Calculations with r2SCAN+D3(BJ)+SOC in the unnamed code gave the volume per atom, density and band gap shown here for 11 crystals that contain tellurium.

```
crystal        structure  volume per atom (Å³)  density (g/cm³)  band gap (eV)
HgTe         zinc blende                  34.5             7.90           0.00
PdTeSe              P3m1                  21.9             7.91           0.00
Zn3HgTe2Se2         P3m1                  26.7             6.30           0.00
PdTeSe             P-3m1                  22.2             7.81           0.00
Al4TeSeS2           P3m1                  24.7             3.18           0.54
ScSiTe3            P-31m                  30.5             4.97           0.58
MgTe           rock salt                  25.8             4.90           0.73
ZnTe         zinc blende                  28.1             5.71           1.61
Zn2TeSe            I-42d                  25.1             5.58           1.63
MgZnTeSe              Cc                  27.2             4.53           2.28
Mg2TeSe            I-42d                  29.3             3.62           2.92
```

The highest density in the table belongs to PdTeSe (P3m1) (7.91 g/cm³), the lowest density to Al4TeSeS2 (3.18 g/cm³). Crystals with a larger band gap tend to have a lower density. The tendency does not hold in every case. Compare Zn2TeSe and Al4TeSeS2: the former has the larger band gap (1.63 eV against 0.54 eV), but its density is higher (5.58 g/cm³ against 3.18 g/cm³). Among the 3 crystals that contain magnesium, the density averages 4.35 g/cm³. The other crystals average 6.17 g/cm³.